## Volumes per atom in crystals that contain strontium

We calculated the volumes per atom of 9 crystals that contain strontium. The method was CHGNet 0.3.0. The program was the chgnet package. The results are collected in the table below. The average atomic mass is given for reference. It follows from the formula of each crystal.

```
crystal    structure  mean atomic mass (u)  volume per atom (Å³)
SrCl2       fluorite                 52.84                28.978
SrZn2Sb2       P-3m1                 92.38                27.953
Sr2RuS2O2     I4/mmm                 53.20                18.089
Sr3Hf2O7      I4/mmm                 60.99                14.972
SrH2            Pnma                 29.88                14.749
Sr2RuO4       I4/mmm                 48.62                14.073
BaSrMn2O6      P-6m2                 43.08                13.680
Sr2TiMoO6       I4/m                 41.51                12.838
Sr2MgMoO6       I4/m                 39.15                12.786
```

A pattern appears when we sort by mean atomic mass. As the mean atomic mass becomes higher, the volume per atom mostly becomes larger. Some crystals may break the pattern. Not every crystal follows this trend. Compare Sr3Hf2O7 with SrCl2. Sr3Hf2O7 has the higher mean atomic mass of the two, 60.99 u against 52.84 u. Yet its volume per atom is smaller, 14.972 Å³ against 28.978 Å³. The same kind of exception appears with BaSrMn2O6 and SrH2. With 43.08 u, BaSrMn2O6 has the higher mean atomic mass of the two, since SrH2 has 29.88 u. Its volume per atom, however, is smaller. It is 13.680 Å³ for BaSrMn2O6 and 14.749 Å³ for SrH2.